# Calculated elastic constant C12 and volume per atom for crystals of space group I-4

This entry covers 10 crystals of space group I-4. Their elastic constant C12 and volume per atom come from PET-OMAD-S calculations run in UPET 0.3.1. The mean atomic mass needs no calculation, since the formula alone fixes it.

```
crystal     C12 (GPa)  mean atomic mass (u)  volume per atom (Å³)
ZnGa2Te4         21.9                102.18                  29.5
GaIn2SbAs4       45.3                 90.10                  28.2
GaCdSbS4         33.0                 61.73                  24.7
ZnHgSiSe4        43.4                 87.13                  24.1
ZnAl2Se4         27.7                 62.18                  23.5
ZnGa2Se4         27.4                 74.39                  23.5
Al2HgS4          27.8                 54.68                  22.1
ZnGa2S4          31.4                 47.58                  20.4
ZnBeGeSnP4       56.0                 48.70                  19.6
Li3AgH8N4        16.6                 12.05                   8.4
```

Of all the crystals listed, ZnBeGeSnP4 comes out with the highest elastic constant C12 (56.0 GPa), while Li3AgH8N4 has the lowest (16.6 GPa). Sorting the crystals by elastic constant C12 does not bring any clear order into the volume per atom. In the series ZnGa2S4 31.4 GPa, ZnGa2Se4 27.4 GPa, ZnGa2Te4 21.9 GPa, only one element changes, moving down its group, and the elastic constant C12 goes down at every step.